Computed band gap, formation energy and mean nearest-neighbour distance for crystals that contain cadmium

Calculated band gap, formation energy and mean nearest-neighbour distance for 10 crystals that contain cadmium follow. Method: BEEF-vdW, program: VASP.

| crystal | structure | band gap (eV) | formation energy (eV/atom) | mean nearest-neighbour distance (Å) |
|---|---|---|---|---|
| CdCN2 | R-3m | 2.34 | 0.045 | 1.532 |
| ZnCdC2N4 | P-3m1 | 2.24 | 0.035 | 1.507 |
| MgCdGe2P4 | I-4 | 1.21 | −0.221 | 2.416 |
| CdGeP2 | I-42d | 0.62 | −0.096 | 2.427 |
| CdPbP2 | I-42d | 0.00 | 0.105 | 2.632 |
| CdAu2GeS4 | Amm2 | 0.00 | −0.148 | 2.366 |
| CdCu2SnTe4 | Aem2 | 0.00 | −0.175 | 2.675 |
| MgCdPb2P4 | I-4 | 0.00 | −0.012 | 2.595 |
| Zr10ZnCdPb6 | P-31m | 0.00 | −0.228 | 2.940 |
| CdCu2SiTe4 | Aem2 | 0.00 | −0.099 | 2.612 |

Mean nearest-neighbour distance is largest for Zr10ZnCdPb6, at 2.940 Å, and smallest for ZnCdC2N4, at 1.507 Å. As a rule, the mean nearest-neighbour distance is smaller in crystals whose band gap is larger. An exception: CdGeP2 has a larger band gap than CdAu2GeS4 (0.62 eV, 0.00 eV), while its mean nearest-neighbour distance of 2.427 Å is larger than the 2.366 Å of CdAu2GeS4.